Calculated mean nearest-neighbour distance and maximum atomic spin moment of crystals that contain silicon

This table holds calculated mean nearest-neighbour distance and maximum atomic spin moment for 6 crystals that contain silicon. The calculations used rVV10 and were run in VASP. Unlike the other columns, the mean atomic mass follows directly from the formula.

| crystal | structure | mean nearest-neighbour distance (Å) | mean atomic mass (u) | max. spin moment of an atom (μB) |
|---|---|---|---|---|
| Cr2SiGeS6 | R3 | 2.27 | 39.7 | 2.88 |
| Hf3Co3Si2Ge | P-6 | 2.53 | 93.5 | 0.26 |
| Cr2SiGeTe6 | R3 | 2.60 | 97.0 | 3.03 |
| TiSi3SnC3 | P3m1 | 2.04 | 35.9 | 0.21 |
| MnCoNiSi | F-43m | 2.46 | 50.2 | 3.12 |
| Nb3Co3Si2Ge | P-6 | 2.47 | 64.9 | 0.41 |

Every crystal holds the same place in the order by mean nearest-neighbour distance as in the order by mean atomic mass. The mean nearest-neighbour distance ranges from 2.04 Å for TiSi3SnC3 to 2.60 Å for Cr2SiGeTe6.